Mean nearest-neighbour distance and net spin moment per atom for a set of crystals of space group Pmn2_1

For 7 crystals of space group Pmn2_1, the mean nearest-neighbour distance and net spin moment per atom were calculated with r2SCAN using the unnamed code. The values are given below.

| crystal | mean nearest-neighbour distance (Å) | net moment per atom (μB) |
|---|---|---|
| VSnO4 | 1.9256 | 0.17 |
| FeCoB2 | 1.9575 | 0.33 |
| NbVO4 | 1.9010 | 0.33 |
| VWO4 | 1.9114 | 0.36 |
| CoAg2GeSe4 | 2.4376 | 0.38 |
| FeAg2GeSe4 | 2.4514 | 0.50 |
| MnCu2SiS4 | 2.2107 | 0.62 |

Net spin moment per atom and mean nearest-neighbour distance follow each other loosely: the crystals with a larger net spin moment per atom are mostly those with a larger mean nearest-neighbour distance. An exception is found for NbVO4 and VSnO4: NbVO4 has the larger net spin moment per atom of the two (0.33 μB against 0.17 μB), yet its mean nearest-neighbour distance is smaller (1.9010 Å against 1.9256 Å). In terms of mean nearest-neighbour distance, FeAg2GeSe4 comes out on top with 2.4514 Å, and NbVO4 at the bottom with 1.9010 Å.